# Crystals of two elements compared by density of states near the Fermi level and net spin moment per atom

Values of density of states near the Fermi level and net spin moment per atom were computed with AM05 in SIESTA for 9 crystals of two elements. They are listed below. The crystal structures had been relaxed with PBEsol before these calculations.

```
crystal  structure  DOS within 0.2 eV of the Fermi level (states/eV per atom)  net moment per atom (μB)
VS2           Imma                                                      0.429                       0.3
Al3Co         R-3m                                                      0.529                       0.1
VS2           Pnnm                                                      0.593                       0.3
MnSi         P2_13                                                      0.754                       0.4
FePt          R-3m                                                      0.768                       1.6
Fe2Co         Fmmm                                                      0.798                       2.2
Fe2O3         R-3c                                                      0.849                       0.4
FeCo        P2_1/m                                                      0.934                       2.2
Ni5Pd3          Pm                                                      1.980                       0.5
```

Crystals with a higher density of states near the Fermi level mostly also have a larger net spin moment per atom. One exception is Ni5Pd3. Its density of states near the Fermi level is higher than that of Fe2Co (1.980 states/eV per atom against 0.798 states/eV per atom), but its net spin moment per atom, 0.5 μB, is smaller than that of Fe2Co, 2.2 μB. With 1.980 states/eV per atom, Ni5Pd3 has the highest density of states near the Fermi level in the table, while VS2 (Imma) has the lowest, 0.429 states/eV per atom.